I calculated the density, band gap and volume per atom for 9 crystals of space group P3_121 with r2SCAN, using the unnamed code, and list the results below. The mean atomic mass column comes from the formula alone, not from the calculations.

```
crystal  density (g/cm³)  mean atomic mass (u)  band gap (eV)  volume per atom (Å³)
SiO2                2.63                 20.03           6.60                  12.6
TiO2                2.45                 26.62           4.05                  18.0
S                   1.94                 32.06           2.42                  27.4
GeO2                4.26                 34.88           4.22                  13.6
Cl                  2.04                 35.45           0.00                  28.9
Ti                  4.61                 47.87           0.00                  17.3
Br                  3.69                 79.90           0.00                  36.0
Ru                 10.75                101.07           0.00                  15.6
HgTe                8.31                164.09           0.95                  32.8
```

I see a general tendency for the mean atomic mass to decrease as the band gap increases. HgTe and Cl go against this: HgTe has the larger band gap of the two (0.95 eV against 0.00 eV), yet its mean atomic mass is higher (164.09 u against 35.45 u). Among the 3 entries that contain oxygen, the band gap averages 4.96 eV. The remaining crystals average 0.56 eV.